Calculated maximum shift of a host atom and outward shift of the neighbours of point defects in crystals that contain lead

Table entries give the maximum shift of a host atom and outward shift of the neighbours for 16 point defects in crystals that contain lead. These values come from PET-MAD-S 1.6 calculations carried out in UPET.

\begin{tabular}{lrrrr}
\hline
crystal & crystal structure & defect & max. shift of a host atom (Å) & mean outward shift of neighbours (Å) \\
\hline
Na2CdPb & F-43m & Pb vacancy, cell of 31 atoms & 0.35 & -0.178 \\
Ge7Pb & Pmm2 & Pb-on-Ge antisite (site 4 of 5), cell of 32 atoms & 0.19 & 0.178 \\
Au2PbP2 & Cmcm & Au-on-Pb antisite, cell of 30 atoms & 0.16 & -0.090 \\
MgPbSeC & R3m & C-on-Se antisite, cell of 28 atoms & 0.41 & -0.369 \\
PbTiO3 & P4mm & Pb vacancy, cell of 29 atoms & 0.59 & 0.214 \\
Ba2ScPbO6 & Fm-3m & Sc-on-Ba antisite, cell of 30 atoms & 0.94 & -0.085 \\
BaTi2PbO6 & P4mm & Ti vacancy, cell of 29 atoms & 1.44 & 0.262 \\
CdPb2SeS2 & P3m1 & Se-on-S antisite (next to 3 Cd and 3 Pb), cell of 24 atoms & 0.06 & 0.046 \\
SnPbSeS & R3m & Se vacancy, cell of 27 atoms & 0.53 & -0.116 \\
TaPbS2 & P6\_3/mmc & Ta-on-Pb antisite, cell of 32 atoms & 0.34 & -0.337 \\
AgPb & CsCl type & Pb vacancy, cell of 31 atoms & 0.64 & -0.644 \\
MgSn2Pb3Se6 & P3m1 & Se vacancy (site 5 of 6), cell of 35 atoms & 0.38 & -0.170 \\
SrCa3Pb12 & Im-3m & Pb vacancy, cell of 31 atoms & 0.08 & -0.056 \\
CdPbSe2 & R-3m & Cd vacancy, cell of 27 atoms & 0.16 & 0.146 \\
Si4Ge5Pb & I-4 & Pb-on-Ge antisite (next to 4 Si), cell of 30 atoms & 0.20 & 0.198 \\
Pb7TeSeS5 & R3m & Se-on-S antisite (site 3 of 5), cell of 42 atoms & 0.06 & 0.060 \\
\hline
\end{tabular}

No clear trend connects the maximum shift of a host atom with the outward shift of the neighbours here.